# Outward shift of the neighbours, maximum shift of a host atom and defect formation energy across point defects in crystals that contain zirconium

Values for outward shift of the neighbours, maximum shift of a host atom and defect formation energy of 11 point defects in crystals that contain zirconium come from SevenNet-l3i5 calculations run in SevenNet.

| crystal | crystal structure | defect | mean outward shift of neighbours (Å) | max. shift of a host atom (Å) | defect formation energy (eV) |
|---|---|---|---|---|---|
| ZrHf3O8 | Amm2 | O vacancy (site 6 of 6), cell of 23 atoms | −0.1 | 0.11 | 6.3 |
| Zr3NbN4 | Cmmm | N vacancy (next to 1 Nb and 5 Zr), cell of 31 atoms | 0.0 | 0.07 | 3.0 |
| ZrHfO4 | P2_1/m | Zr-on-Hf antisite, cell of 24 atoms | 0.0 | 0.03 | 0.6 |
| ZrHfCN | P4/mmm | N vacancy, cell of 31 atoms | 0.0 | 0.06 | 3.4 |
| Zr4Pd2O | Fd-3m | O vacancy, cell of 27 atoms | 0.0 | 0.05 | 6.0 |
| ZrTa2C3 | P-3m1 | Ta vacancy, cell of 23 atoms | 0.1 | 0.11 | 5.1 |
| ZrHfCrN3 | P3m1 | Cr vacancy, cell of 23 atoms | 0.1 | 0.13 | 0.3 |
| ZrHf2TiO8 | Cmmm | O vacancy (next to 2 Hf and 1 Ti), cell of 23 atoms | 0.1 | 0.18 | 6.3 |
| ZrSO | P4/nmm | Zr vacancy, cell of 23 atoms | 0.2 | 0.22 | 8.7 |
| ZrHfSi2O8 | I-4 | Hf-on-Si antisite (site 1 of 2), cell of 24 atoms | 0.3 | 0.28 | −1.3 |
| Zr2HfTiO8 | I-42m | Zr vacancy, cell of 23 atoms | 0.3 | 0.43 | 15.5 |

At 0.43 Å, the maximum shift of a host atom of the Zr vacancy in Zr2HfTiO8 is the largest here. The maximum shift of a host atom of the Zr-on-Hf antisite in ZrHfO4, 0.03 Å, is the smallest. A larger maximum shift of a host atom usually goes with a larger outward shift of the neighbours. The O vacancy in ZrHf3O8 and the Zr-on-Hf antisite in ZrHfO4 go against this: the O vacancy in ZrHf3O8 has the larger maximum shift of a host atom (0.11 Å vs 0.03 Å), yet its outward shift of the neighbours is smaller (−0.1 Å vs 0.0 Å). Defect energies here are for neutral defects, with atoms exchanged with the pure elements.